### The density of states near the Fermi level, bulk modulus and linear thermal expansion coefficient at 300 K of crystals of space group F-43m

Here are 17 crystals of space group F-43m, each with its density of states near the Fermi level, bulk modulus and linear thermal expansion coefficient at 300 K. None of these numbers is measured. They come from PBEsol calculations that I ran in VASP.

```
crystal   DOS within 0.2 eV of the Fermi level (states/eV per atom)  bulk modulus (GPa)  linear thermal expansion at 300 K (×10⁻⁶/K)
Be5Pd                                                          0.14                 153                                           11
Li2CuGe                                                        0.26                  68                                           22
MgAgPdSn                                                       0.26                 102                                           21
Li2AgSn                                                        0.26                  54                                           22
LiZnPtSn                                                       0.26                 109                                           16
Li2AgGe                                                        0.27                  60                                           23
LiMgPtSn                                                       0.27                  98                                           15
Li2GaAu                                                        0.30                  70                                           21
Li2PdSb                                                        0.31                  76                                           18
Na2AuSn                                                        0.35                  43                                           35
LiMgCdPd                                                       0.35                  76                                           17
Li2GaPd                                                        0.36                  77                                           18
TaW2Mo                                                         0.41                 287                                            5
Be5Co                                                          0.46                 154                                           11
Na2LiPb                                                        0.52                  20                                           40
TaNbRuW                                                        0.57                 265                                            6
TiAlAgIr                                                       0.85                 186                                           11
```

I see a general tendency for the bulk modulus to be lower when the linear thermal expansion coefficient at 300 K is larger. It is a tendency, not a law. The rule does not hold for MgAgPdSn compared with LiMgCdPd. Its linear thermal expansion coefficient at 300 K is larger (21 ×10⁻⁶/K versus 17 ×10⁻⁶/K), but its bulk modulus is higher (102 GPa versus 76 GPa). Of all the crystals in the table, Na2LiPb has the largest linear thermal expansion coefficient at 300 K, 40 ×10⁻⁶/K. The smallest linear thermal expansion coefficient at 300 K, 5 ×10⁻⁶/K, belongs to TaW2Mo.